We ran PBEsol calculations in VASP for 14 crystals of four elements, and the table shows the resulting volume per atom and density. The mean atomic mass column needs no calculation of its own, since the formula fixes it.

| crystal | volume per atom (Å³) | density (g/cm³) | mean atomic mass (u) |
|---|---|---|---|
| FeCoNiPt (Pm) | 11.90 | 12.9 | 92.14 |
| HfTiTaO6 (Imm2) | 10.02 | 9.3 | 55.92 |
| ZrHf2GeO8 (R3m) | 10.28 | 8.7 | 54.07 |
| CoNi2PdB4 (Pm) | 8.40 | 8.1 | 40.75 |
| Zr4Nb2C3N3 (P3m1) | 11.74 | 7.4 | 52.40 |
| ZrTiNi4Si4 (Cmmm) | 13.06 | 6.2 | 48.62 |
| Co2NiPtSi8 (C2/m) | 13.39 | 6.2 | 49.69 |
| Zr3SnO4F6 (Fm-3m) | 11.47 | 5.9 | 40.74 |
| CuAg2AsSe4 (Fmm2) | 23.75 | 5.9 | 83.76 |
| ScFe2RuO6 (R3) | 10.36 | 5.7 | 35.37 |
| Ga2In2SbP3 (Fmm2) | 24.59 | 4.9 | 72.97 |
| Li5HfAs2N (P4/mmm) | 14.60 | 4.8 | 41.89 |
| Ba3P6N8O6 (P-3) | 13.06 | 4.5 | 35.04 |
| Rb2ZnPtCl6 (P-3m1) | 24.98 | 4.3 | 64.41 |

The volume per atom spans from 8.40 Å³ for CoNi2PdB4 up to 24.98 Å³ for Rb2ZnPtCl6. Looking at density and volume per atom side by side, most crystals with a higher density show a smaller volume per atom. An example that goes the other way: the density of ZrTiNi4Si4 (6.2 g/cm³) is higher than that of ScFe2RuO6 (5.7 g/cm³), and still ZrTiNi4Si4 has a larger volume per atom, 13.06 Å³ compared with 10.36 Å³. For ZrTiNi4Si4, the mean atomic mass is 48.62 u, compared with 35.37 u for ScFe2RuO6. This heavier average more than makes up for the larger volume per atom, so ZrTiNi4Si4 ends up the denser crystal. A further case is CuAg2AsSe4 compared with Ba3P6N8O6. Here CuAg2AsSe4 has the higher density, 5.9 g/cm³ against 4.5 g/cm³, and still its volume per atom (23.75 Å³) is larger than that of Ba3P6N8O6 (13.06 Å³). Why is CuAg2AsSe4 denser than Ba3P6N8O6 despite its larger volume per atom? Its atoms are heavier on average (83.76 u against 35.04 u), and that outweighs the extra volume. Grouping the rows helps here: the crystals that contain oxygen, 5 in all, have a mean volume per atom of 11.04 Å³, and the others have a mean of 16.27 Å³.